Comparing defect formation energy, maximum shift of a host atom and outward shift of the neighbours in point defects in crystals that contain niobium

Here we have 11 point defects in crystals that contain niobium, and for each one the table lists the defect formation energy, maximum shift of a host atom and outward shift of the neighbours, all calculated with MACE-MPA-0 in MACE.

```
crystal     crystal structure                                                    defect  defect formation energy (eV)  max. shift of a host atom (Å)  mean outward shift of neighbours (Å)
Nb6BC3                   Amm2  B-on-C antisite (next to 1 C and 8 Nb), cell of 30 atoms                          −0.4                          0.491                                 −0.03
NbSi2C3                  P3m1                Si vacancy (site 1 of 2), cell of 23 atoms                           5.8                          0.421                                  0.33
Ba2LaNbO6                C2/m                              La vacancy, cell of 39 atoms                          10.6                          0.375                                  0.06
TaNbCo4                 F-43m                       Co-on-Nb antisite, cell of 24 atoms                           0.5                          0.213                                 −0.04
Nb2Mo2CN3                P3m1                Mo vacancy (next to 6 N), cell of 31 atoms                           2.1                          0.157                                  0.06
TaNb7As2P6                 Cm                Nb vacancy (site 2 of 7), cell of 31 atoms                           2.7                          0.113                                 −0.06
Zr3NbC4                  R-3m       C vacancy (next to 3 Nb and 3 Zr), cell of 31 atoms                           0.8                          0.108                                  0.08
NbN                   WC type                              Nb vacancy, cell of 53 atoms                           2.4                          0.089                                  0.07
TaNbP2                   Imm2                              Nb vacancy, cell of 35 atoms                           3.1                          0.076                                 −0.05
Nb3Te4                 P6_3/m                Te vacancy (6-fold site), cell of 27 atoms                           2.1                          0.040                                  0.02
Ti3NbCN3                  R3m                         N-on-C antisite, cell of 32 atoms                          −1.4                          0.029                                  0.02
```

Of all the crystals here, the Si vacancy in NbSi2C3 gives the largest outward shift of the neighbours, 0.33 Å, and the Nb vacancy in TaNb7As2P6 the smallest outward shift of the neighbours, −0.06 Å. Here the outward shift of the neighbours doesn't say much about the defect formation energy, and the two don't line up in any clear way. Here's one grouping: 3 crystals that contain tantalum, with a mean outward shift of the neighbours of −0.05 Å, and the others, with a mean of 0.08 Å.